Table of density of states near the Fermi level and work function for films that contain carbon

Below are 10 films that contain carbon. For each, the density of states near the Fermi level and work function are given. The values come from PBEsol calculations in VASP.

```
crystal          crystal structure                     film  DOS within 0.2 eV of the Fermi level (states/eV per atom)  work function (eV)
TiMoC2(11-20)                P-6m2                    3.6 Å                                                      0.650               4.085
Hf2CO(10-10)                  R-3m                    3.7 Å                                                      0.647               3.779
Zr3Ti2C5(110)                    –   8 Å, Ti at the surface                                                      0.582               4.124
VWCN(11-20)                    R3m                    9.0 Å                                                      0.569               4.517
Ta2CS(11-20)                     –    8 Å, C at the surface                                                      0.485               4.126
MoC(11-20)                       –    7 Å, C at the surface                                                      0.453               4.307
Ta2NbCN2(10-10)                  –    9 Å, C at the surface                                                      0.426               4.692
ZnSnTeC(11-20)                 R3m                    5.7 Å                                                      0.356               4.532
Si4GeC(100)                   Imm2                    7.2 Å                                                      0.263               4.818
HfC(001)                         –  12 Å, Hf at the surface                                                      0.148               4.273
```

Si4GeC(100) has the largest work function in the table, 4.818 eV. Hf2CO(10-10) has the smallest work function, 3.779 eV. The work function and the density of states near the Fermi level tend to move in opposite directions. A larger work function usually comes with a lower density of states near the Fermi level. Not every pair fits. For Ta2NbCN2(10-10) the work function is 4.692 eV and the density of states near the Fermi level is 0.426 states/eV per atom. For HfC(001) they are 4.273 eV and 0.148 states/eV per atom. The density of states near the Fermi level of Ta2NbCN2(10-10) is higher, although its work function is larger.